Table of band gap and density for crystals that contain oxygen

The table below lists the band gap and density of 11 crystals that contain oxygen, all calculated with PBE in Quantum ESPRESSO 7.5.

<table>
<tr><th>crystal</th><th>structure</th><th>band gap (eV)</th><th>density (g/cm³)</th></tr>
<tr><td>KLi6BiO6</td><td>R-3m</td><td>1.54</td><td>4.154</td></tr>
<tr><td>Zn2SnO4</td><td>Pbam</td><td>1.15</td><td>6.159</td></tr>
<tr><td>TaNbH2O6</td><td>R3</td><td>2.45</td><td>6.711</td></tr>
<tr><td>Zr2TiGeO8</td><td>Pmmm</td><td>1.50</td><td>5.111</td></tr>
<tr><td>CdO</td><td>rock salt</td><td>0.00</td><td>7.813</td></tr>
<tr><td>LaLuGa2O6</td><td>P4/mmm</td><td>3.18</td><td>7.960</td></tr>
<tr><td>ZrHfO4</td><td>Pmmn</td><td>4.22</td><td>8.074</td></tr>
<tr><td>TeO2</td><td>P2_12_12_1</td><td>2.89</td><td>5.235</td></tr>
<tr><td>GeO2</td><td>R32</td><td>3.16</td><td>2.977</td></tr>
<tr><td>RbBiO2</td><td>R-3m</td><td>0.86</td><td>7.083</td></tr>
<tr><td>SrCdO2</td><td>P4/mmm</td><td>0.00</td><td>6.178</td></tr>
</table>

The lowest density is found for GeO2 (2.977 g/cm³), the highest density for ZrHfO4 (8.074 g/cm³). Here the band gap and the density appear to be largely unrelated.

These calculations do not establish that all of the crystals can be made, and some of them exist only on paper.